The table covers 9 films that contain carbon. Its columns give the minimum direct gap and mean nearest-neighbour distance, as calculated with PBE in GPAW.

```
crystal           crystal structure    film  minimum direct gap (eV)  mean nearest-neighbour distance (Å)
Ge4SnC(11-20)                  P3m1   7.8 Å                    0.219                                 2.27
Si3Ge3SnC(010)                   Cm   3.8 Å                    0.851                                 2.14
Rb4AuIrC4(11-20)              P-3m1   5.5 Å                    0.286                                 2.11
Rb2PtC2(11-20)                P-3m1  11.0 Å                    0.866                                 2.10
SiSnC2(11-20)                P6_3mc   8.4 Å                    0.370                                 1.92
NaC(110)                   I4_1/acd   9.6 Å                    3.369                                 1.90
VGaC2(10-10)                 P6_3mc   5.7 Å                    0.809                                 1.90
MgC2(001)                    I4/mmm  11.3 Å                    2.591                                 1.57
CO2(100)                   P4_12_12   4.1 Å                    4.844                                 1.25
```

CO2(100) has the largest minimum direct gap in the table (4.844 eV). The smallest belongs to Ge4SnC(11-20) (0.219 eV). Crystals with a larger minimum direct gap mostly have a smaller mean nearest-neighbour distance.

The tendency does not hold for Si3Ge3SnC(010) and SiSnC2(11-20). The minimum direct gap of Si3Ge3SnC(010) is larger: 0.851 eV against 0.370 eV. But its mean nearest-neighbour distance is larger: 2.14 Å against 1.92 Å. Averaged over the 3 crystals that contain tin, the minimum direct gap is 0.480 eV. Averaged over the others, it is 2.127 eV.